Using MACE-MPA-0+D3(BJ) as implemented in MACE 0.3.16, we computed the Poisson's ratio, bulk modulus and density of 8 crystals that contain sulfur, and the table shows them side by side.

| crystal | structure | Poisson's ratio | bulk modulus (GPa) | density (g/cm³) |
|---|---|---|---|---|
| BiAsTe2S | R3m | 0.206 | 17.20 | 6.6 |
| Bi5SbS9 | Cm | 0.263 | 29.92 | 6.3 |
| Hf2Sn2Se3S5 | Cm | 0.251 | 36.14 | 5.9 |
| Sn3Se5S | Cm | 0.243 | 28.01 | 5.8 |
| In4TeSe2S | Pm | 0.261 | 23.25 | 5.3 |
| Zn3Be2HgS6 | P3m1 | 0.336 | 79.56 | 4.5 |
| VCu3SeS3 | R3m | 0.246 | 49.79 | 4.5 |
| Al6Se5S | Cm | 0.263 | 38.72 | 3.4 |

A higher bulk modulus generally goes with a lower density here, although individual crystals may not follow it. The rule does not hold for every pair. Bi5SbS9 has a higher bulk modulus than In4TeSe2S (29.92 GPa against 23.25 GPa), yet a higher density (6.3 g/cm³ against 5.3 g/cm³). No other crystal in the table reaches the bulk modulus of Zn3Be2HgS6, 79.56 GPa, and none falls below that of BiAsTe2S, 17.20 GPa.